**Calculated shear modulus, lattice parameter a and band gap of crystals with the half-Heusler structure that contain arsenic**

For 6 crystals with the half-Heusler structure that contain arsenic I computed the shear modulus, lattice parameter a and band gap with PBEsol in VASP 6.6.1. The table gives the results.

```json
[
  {"crystal": "LiCdAs", "shear modulus (GPa)": 32.48, "a (Å)": 6.240, "band gap (eV)": 0.0},
  {"crystal": "HfIrAs", "shear modulus (GPa)": 63.51, "a (Å)": 6.065, "band gap (eV)": 0.0},
  {"crystal": "TiIrAs", "shear modulus (GPa)": 66.35, "a (Å)": 5.875, "band gap (eV)": 0.9},
  {"crystal": "TiRhAs", "shear modulus (GPa)": 59.99, "a (Å)": 5.824, "band gap (eV)": 0.8},
  {"crystal": "NbFeAs", "shear modulus (GPa)": 103.36, "a (Å)": 5.633, "band gap (eV)": 0.6},
  {"crystal": "TiCoAs", "shear modulus (GPa)": 97.28, "a (Å)": 5.538, "band gap (eV)": 1.3}
]
```

Broadly, the band gap falls as the lattice parameter a rises across the table, though not in every case. This does not hold for TiIrAs and NbFeAs. With 5.875 Å against 5.633 Å, TiIrAs has the larger lattice parameter a, yet its band gap is larger: 0.9 eV against 0.6 eV. I find no consistent direction for the band gap along TiCoAs 1.3 eV, TiRhAs 0.8 eV, TiIrAs 0.9 eV, a series in which one element moves down its group. The 3 crystals that contain titanium have a mean band gap of 1.0 eV, the others one of 0.2 eV.